We report the ionisation energy, band gap and electron affinity of 12 films that contain sodium. All values were obtained from PBEsol calculations performed with GPAW. The crystal structures were relaxed beforehand with PBE.

```
crystal        crystal structure                     film  ionisation energy (eV)  band gap (eV)  electron affinity (eV)
Na3HF2(001)                 C2/m                    6.3 Å                     4.8           4.07                     0.7
NaLiC2(100)                 Imm2                    4.1 Å                     4.7           3.89                     0.8
Na4ZrCO6(100)                 C2                   14.0 Å                     4.4           2.96                     1.5
NaYF4(11-20)                R-3m                    5.9 Å                     8.0           5.88                     2.1
Na2Se(110)                     –  10 Å, Na at the surface                     4.6           2.00                     2.6
NaS(11-20)              P6_3/mmc                   11.3 Å                     4.2           1.13                     3.0
NaLiSe(110)                    –  10 Å, Li at the surface                     5.3           2.23                     3.0
NaZnSb(100)                    –   9 Å, Zn at the surface                     3.5           0.20                     3.3
NaBiSe2(001)               Fd-3m                   15.1 Å                     4.9           1.31                     3.6
Na3PSe4(100)             P-42_1c                   11.1 Å                     5.4           1.44                     4.0
NaNO2(010)                  Imm2                   13.7 Å                     6.2           1.91                     4.3
NaAgSe(110)                    –  10 Å, Ag at the surface                     5.6           0.48                     5.1
```

- The electron affinity ranges from 0.7 eV for Na3HF2(001) to 5.1 eV for NaAgSe(110).
- The data indicate an inverse tendency: where the band gap is larger, the electron affinity is mostly smaller.
- This tendency is not without exceptions. Although NaNO2(010) has the larger band gap (1.91 eV against 1.13 eV for NaS(11-20)), its electron affinity of 4.3 eV is larger than that of NaS(11-20), 3.0 eV.
- The 5 crystals that contain selenium have a mean electron affinity of 3.7 eV, compared with 2.2 eV for the remaining entries.